Density of states near the Fermi level and Fermi velocity for a set of crystals that contain nickel

For 8 crystals that contain nickel, the density of states near the Fermi level and Fermi velocity were computed with PW91, using VASP. The results are given in the table. The crystal structures had been relaxed with PBEsol before these calculations. Keep in mind that the mean atomic mass is taken from the formula and is not an outcome of the calculations.

<table>
<tr><th>crystal</th><th>mean atomic mass (u)</th><th>DOS within 0.2 eV of the Fermi level (states/eV per atom)</th><th>mean Fermi velocity (×10⁵ m/s)</th></tr>
<tr><td>NiSi2 (fluorite)</td><td>38.3</td><td>0.292</td><td>6.8</td></tr>
<tr><td>NiBi (NiAs type)</td><td>133.8</td><td>0.618</td><td>6.4</td></tr>
<tr><td>NiPtSi (I-4m2)</td><td>94.0</td><td>0.498</td><td>5.8</td></tr>
<tr><td>NiCu3 (Cmmm)</td><td>62.3</td><td>0.507</td><td>4.9</td></tr>
<tr><td>NiCuRu2 (Pmmm)</td><td>81.1</td><td>1.158</td><td>3.4</td></tr>
<tr><td>FeCoNi2 (Cmmm)</td><td>58.0</td><td>0.845</td><td>3.0</td></tr>
<tr><td>NiCu (Pmmn)</td><td>61.1</td><td>0.958</td><td>2.3</td></tr>
<tr><td>CrNi3 (Fm-3m)</td><td>57.0</td><td>1.171</td><td>2.0</td></tr>
</table>

Crystals with a higher density of states near the Fermi level mostly have a lower Fermi velocity, though this is a tendency and not a strict rule. NiBi and NiPtSi go against this trend. NiBi has the higher density of states near the Fermi level of the two (0.618 states/eV per atom against 0.498 states/eV per atom), yet its Fermi velocity (6.4 ×10⁵ m/s) is higher than that of NiPtSi (5.8 ×10⁵ m/s). The Fermi velocity is highest for NiSi2 (6.8 ×10⁵ m/s) and lowest for CrNi3 (2.0 ×10⁵ m/s).